Shear modulus, formation energy, volume per atom and elastic constant C44 across crystals that contain germanium

Here we give calculated shear modulus, formation energy, volume per atom and elastic constant C44 for 9 crystals that contain germanium. All values come from LDA runs in CP2K 2026.2.

<table>
<tr><th>crystal</th><th>shear modulus (GPa)</th><th>formation energy (eV/atom)</th><th>volume per atom (Å³)</th><th>C44 (GPa)</th></tr>
<tr><td>GeC (zinc blende)</td><td>168.81</td><td>0.376</td><td>11.43</td><td>211.95</td></tr>
<tr><td>Ge2Sn (P3m1)</td><td>40.12</td><td>0.057</td><td>25.47</td><td>36.72</td></tr>
<tr><td>Ge3Sn5 (P-43m)</td><td>33.40</td><td>0.048</td><td>28.68</td><td>41.23</td></tr>
<tr><td>SiGe9 (R3m)</td><td>57.18</td><td>0.009</td><td>21.58</td><td>51.57</td></tr>
<tr><td>Ge2SnTe2Se (P3m1)</td><td>28.94</td><td>-0.151</td><td>25.91</td><td>36.48</td></tr>
<tr><td>GeSn2Se6 (P-31m)</td><td>20.55</td><td>-0.248</td><td>23.83</td><td>9.52</td></tr>
<tr><td>GeSeS (P-3m1)</td><td>21.30</td><td>-0.249</td><td>20.11</td><td>10.38</td></tr>
<tr><td>GeBi2I2 (R-3m)</td><td>16.20</td><td>-0.324</td><td>32.51</td><td>11.93</td></tr>
<tr><td>ScGeBiTe4 (R3m)</td><td>27.09</td><td>-0.534</td><td>29.12</td><td>31.01</td></tr>
</table>

The highest elastic constant C44 in the table belongs to GeC (211.95 GPa), the lowest to GeSn2Se6 (9.52 GPa). Broadly, a higher elastic constant C44 goes with a higher shear modulus in this set. Despite an elastic constant C44 of 41.23 GPa, higher than the 36.72 GPa of Ge2Sn, Ge3Sn5 has a shear modulus of 33.40 GPa, which is lower than the 40.12 GPa of Ge2Sn.